In the table that follows, 11 crystals that contain chlorine are listed together with their net spin moments per atom. These values were not measured but calculated, with HSEsol in VASP. The calculations started from structures that had already been relaxed with PBE. Unlike the other columns, the mean atomic mass was not calculated but taken from the chemical formula.

```
crystal,structure,mean atomic mass (u),net moment per atom (μB)
MnH4Cl2O2,C2/m,18.0,0.56
FeH4Cl2O2,C2/m,18.1,0.44
NiH4Cl2O2,C2/m,18.4,0.22
CoH4Cl2O2,Immm,18.4,0.33
Li6MnCl8,Fm-3m,25.3,0.33
Na2Ti3Cl8,R-3m,36.4,0.46
Rb2MoCl6,Fm-3m,53.3,0.22
TiBrCl,P4/nmm,54.4,0.67
Cs2MnAuCl6,P-3m1,73.0,0.40
Cs2Fe2I3Cl3,Cm,86.5,0.80
Cs2Cu2I3Cl3,Cm,88.0,0.20
```

The values of the net spin moment per atom spanned the range between Cs2Cu2I3Cl3, with 0.20 μB, and Cs2Fe2I3Cl3, with 0.80 μB. No clear relation between the net spin moment per atom and the mean atomic mass appeared in this table.

Whether every one of these crystals could be made was not settled by such calculations. Some were known only on paper.